## Log entry, films that contain germanium: mean nearest-neighbour distance and surface energy

We ran PET-OMAD-S calculations in UPET 0.3.1 on 6 films that contain germanium and collected their mean nearest-neighbour distance and surface energy in the table below.

| crystal | crystal structure | film | mean nearest-neighbour distance (Å) | surface energy (J/m²) |
|---|---|---|---|---|
| MgGeN2(010) | Pna2_1 | 9.9 Å | 1.879 | 1.774 |
| VGe2Sb(11-20) | R3m | 5.5 Å | 2.504 | 0.775 |
| NbGe2(0001) | P6_222 | 9.0 Å | 2.621 | 1.682 |
| K3AuGe4(100) | Pmmn | 6.6 Å | 2.771 | 0.275 |
| Si3GeSnC3(11-20) | P3m1 | 6.8 Å | 1.935 | 1.094 |
| Ca2GeSn(010) | Amm2 | 4.6 Å | 2.859 | 0.729 |

Of all the entries, MgGeN2(010) has the highest surface energy, at 1.774 J/m², and K3AuGe4(100) has the lowest, at 0.275 J/m². Crystals with a higher surface energy tend to have a smaller mean nearest-neighbour distance, though this is a tendency and not a strict rule. For NbGe2(0001) and VGe2Sb(11-20) the rule breaks down. The surface energy is 1.682 J/m² for NbGe2(0001) and 0.775 J/m² for VGe2Sb(11-20), while the mean nearest-neighbour distance is 2.621 Å for NbGe2(0001) and 2.504 Å for VGe2Sb(11-20), so the mean nearest-neighbour distance of NbGe2(0001) is larger.